## Table of mean nearest-neighbour distance and surface energy for a set of films with (001) faces that contain nickel

For 12 films with (001) faces that contain nickel, the mean nearest-neighbour distance and surface energy have been calculated with MACE-MPA-0, using MACE. The results are collected in the table below.

| crystal | crystal structure | film | mean nearest-neighbour distance (Å) | surface energy (J/m²) |
|---|---|---|---|---|
| NiPt3(001) | C2/c | 6.6 Å | 2.66 | 1.555 |
| Ni3Bi4(001) | C2/m | 10.9 Å | 2.64 | 0.266 |
| YNi(001) | Pnma | 5.4 Å | 2.60 | 1.137 |
| NiRuMo(001) | C2/m | 18.0 Å | 2.56 | 2.922 |
| VNi2(001) | Immm | 15.0 Å | 2.51 | 2.635 |
| BaNi2As2(001) | C2/m | 7.8 Å | 2.50 | 0.566 |
| Al4Ni3(001) | C2/m | 12.4 Å | 2.43 | 1.883 |
| Ni(001) | fcc | 5.3 Å | 2.42 | 2.643 |
| Al2CoNi(001) | P2_1 | 13.7 Å | 2.38 | 2.478 |
| NiSbS(001) | P2_13 | 5.9 Å | 2.37 | 0.494 |
| NiPdSi2(001) | P2_1/m | 11.7 Å | 2.32 | 1.560 |
| LuNi4P2(001) | P4_2/mnm | 8.9 Å | 2.32 | 1.810 |

No clear relation between mean nearest-neighbour distance and surface energy is apparent in this table. Although the mean nearest-neighbour distance of VNi2(001) (2.51 Å) is close to that of BaNi2As2(001) (2.50 Å), their surface energies differ markedly, at 2.635 J/m² and 0.566 J/m².